Below you will find formation energy and density of states near the Fermi level of 9 crystals of three elements. The numbers come from PBE calculations run in VASP. The mean atomic mass column is worked out from the formula and is not an output of the calculations.

```
crystal  structure  formation energy (eV/atom)  mean atomic mass (u)  DOS within 0.2 eV of the Fermi level (states/eV per atom)
InPt6As     P4/mmm                     -0.1803                170.03                                                      0.687
IrTeSe      Pmn2_1                     -0.2154                132.93                                                      0.821
GaInTe2     P4/mmm                     -0.2414                109.94                                                      0.473
La3AlGe      Pm-3m                     -0.1044                103.27                                                      1.108
Zn2InN        Cmcm                      0.2086                 64.90                                                      0.234
Ni3RuN        C2/m                      0.1594                 58.23                                                      0.794
CuGeO2      Cmc2_1                     -0.7810                 42.04                                                      0.318
MnWB8         P2/m                     -0.1811                 32.53                                                      0.134
NbAl3C4       Cmmm                      0.1988                 27.74                                                      0.523
```

Zn2InN comes out on top for formation energy with 0.2086 eV/atom, while CuGeO2 sits at the bottom with -0.7810 eV/atom. There is no obvious pattern connecting mean atomic mass with formation energy in the table.